### Calculated values of change in volume per atom and density of states near the Fermi level for point defects in crystals that contain carbon

Using CP2K 2026.2, LDA calculations were carried out for 8 point defects in crystals that contain carbon. The table holds their calculated change in volume per atom and density of states near the Fermi level.

```
crystal,crystal structure,defect,change in volume (%),DOS within 0.4 eV of the Fermi level (states/eV per atom)
ZrTi2C,P6_3/mmc,25% P,4.06,0.867
Ge4SnC,P3m1,"Ga-doped, cell of 24 atoms",-2.56,0.146
Si8GeC7,Pm,7.14% B,1.37,0.040
Al2CS,R3m,14.3% P,0.31,0.171
Si3Ge5Sn3C,P3m1,20% Al,1.42,0.173
Ti2C,Fd-3m,25% B,2.06,0.583
Si5C,P-6m2,10% B,-8.06,0.165
Si4C,I-4m2,12.5% Sb,6.63,0.213
```

The highest density of states near the Fermi level in the table belonged to ZrTi2C with 25% P (0.867 states/eV per atom), the lowest to Si8GeC7 with 7.14% B (0.040 states/eV per atom). A higher density of states near the Fermi level tended to go with a larger change in volume per atom. An exception appeared between Si5C with 10% B and Si8GeC7 with 7.14% B. The density of states near the Fermi level was 0.165 states/eV per atom for Si5C with 10% B and 0.040 states/eV per atom for Si8GeC7 with 7.14% B, but the change in volume per atom was -8.06 % and 1.37 %, so the change in volume per atom of Si5C with 10% B was smaller. Averaged over the 4 crystals that contain silicon, the density of states near the Fermi level was 0.148 states/eV per atom, against 0.442 states/eV per atom for the rest.